## A table of crystals of space group I4mm that contain selenium and their effective hole mass, band gap and mean nearest-neighbour distance

This table collects 9 crystals of space group I4mm that contain selenium together with their effective hole mass, band gap and mean nearest-neighbour distance. The values come from calculations with PBEsol, run in VASP 6.6.1.

```
crystal       hole mass (mₑ)  band gap (eV)  mean nearest-neighbour distance (Å)
ScBiSeO2                 0.5          1.319                               2.3479
Mg5TeSe2S2               0.5          1.257                               2.5964
LaLuMgSe4                0.6          1.014                               2.6008
Mg4PbSe2S3               0.9          0.979                               2.5805
Na4Zn4SiSe2C             1.4          0.875                               2.4891
Th4SeS3O4                0.4          0.823                               2.5803
Th4Se3SO4                0.4          0.666                               2.6086
Pb5Te2SeS2               0.3          0.453                               2.9294
Ba4BiPSe                 0.5          0.298                               3.1016
```

Of all the crystals in the table, ScBiSeO2 has the largest band gap, 1.319 eV, and Ba4BiPSe has the smallest, 0.298 eV. Crystals with a larger mean nearest-neighbour distance mostly have a smaller band gap. Here is one case that does not fit: the mean nearest-neighbour distance is 2.5964 Å for Mg5TeSe2S2 and 2.4891 Å for Na4Zn4SiSe2C, while the band gap is 1.257 eV for Mg5TeSe2S2 and 0.875 eV for Na4Zn4SiSe2C, so Mg5TeSe2S2 has the larger band gap of the two. Mg5TeSe2S2 and Th4Se3SO4 have nearly the same mean nearest-neighbour distance (2.5964 Å and 2.6086 Å), but clearly different values of the band gap: 1.257 eV and 0.666 eV.

A word of caution: whether all of these crystals can be made is not something these calculations can show. Some of them are only on paper.